Each row holds one of 7 crystals of space group P-43m. The columns give shear modulus, minimum optical phonon frequency and elastic constant C44. The values come from calculations with PET-OMat-S in UPET.

| crystal | shear modulus (GPa) | min. optical phonon at Γ (cm⁻¹) | C44 (GPa) |
|---|---|---|---|
| Sc3BePS4 | 5 | 62 | 4.0 |
| Li3NbS4 | 6 | 95 | 3.4 |
| Zn3Cd3P4 | 17 | 28 | 12.7 |
| Zn4TeSe3 | 26 | 63 | 35.0 |
| Ti3SiC4 | 45 | 211 | 57.2 |
| Ta3SiC4 | 55 | 115 | 69.6 |
| Al4PN3 | 83 | 231 | 110.1 |

The table shows a tendency. As the elastic constant C44 grows, the shear modulus mostly grows as well. Compare Sc3BePS4 with Li3NbS4. The elastic constant C44 of Sc3BePS4 is higher: 4.0 GPa against 3.4 GPa. The shear modulus of Sc3BePS4 is lower: 5 GPa against 6 GPa.